## The volume per atom, Fermi velocity and density of crystals that contain titanium

For 8 crystals that contain titanium, the volume per atom, Fermi velocity and density were calculated with PBE using the unnamed plane-wave code and are given below.

```
crystal           volume per atom (Å³)  mean Fermi velocity (×10⁵ m/s)  density (g/cm³)
TiNbN2 (P4/mmm)                   10.2                             7.7             6.84
TiAlCo2 (P4/mmm)                  12.4                             3.1             6.44
Ti2NiRu (P4/mmm)                  14.1                             2.9             7.50
TiAl2Ir (I4/mmm)                  14.8                             2.8             8.26
ZrTi2O (Cmmm)                     15.0                             2.9             5.64
TiMo (CsCl type)                  15.8                             4.0             7.54
TiAl (P4/nmm)                     16.5                             3.2             3.76
TiAg (P4/nmm)                     17.2                             4.0             7.51
```

The highest density belongs to TiAl2Ir (8.26 g/cm³), the lowest to TiAl (3.76 g/cm³). The density varies without a discernible dependence on the Fermi velocity.